# Calculated surface energy and mean nearest-neighbour distance of films that contain silicon

The following table gives surface energy and mean nearest-neighbour distance for each of 7 films that contain silicon, as calculated at the PET-OMat-S level in UPET.

| crystal | crystal structure | film | surface energy (J/m²) | mean nearest-neighbour distance (Å) |
|---|---|---|---|---|
| LaNiSi(100) | I4_1md | 4.2 Å | 1.1 | 2.4640 |
| Zr2WSi2(100) | P4/mbm | 6.7 Å | 2.4 | 2.5760 |
| ZrSi(010) | Pnma | 7.6 Å | 1.8 | 2.5683 |
| NiRuSi2(110) | P4/mmm | 8.2 Å | 0.9 | 2.4354 |
| WMoSi2Ge2(100) | C2/m | 4.0 Å | 1.6 | 2.5534 |
| Si2C(11-20) | P3m1 | 8.0 Å | 1.3 | 1.9474 |
| CrWSi4(100) | Cmmm | 4.5 Å | 1.9 | 2.4688 |

There is a general tendency for the surface energy to be higher in crystals whose mean nearest-neighbour distance is larger. Against this trend, LaNiSi(100) has a larger mean nearest-neighbour distance than Si2C(11-20) (2.4640 Å versus 1.9474 Å), and still the surface energy of LaNiSi(100) is lower: 1.1 J/m² against 1.3 J/m². The mean nearest-neighbour distance is almost equal for Zr2WSi2(100) (2.5760 Å) and WMoSi2Ge2(100) (2.5534 Å), whereas the surface energy is 2.4 J/m² for the former and 1.6 J/m² for the latter.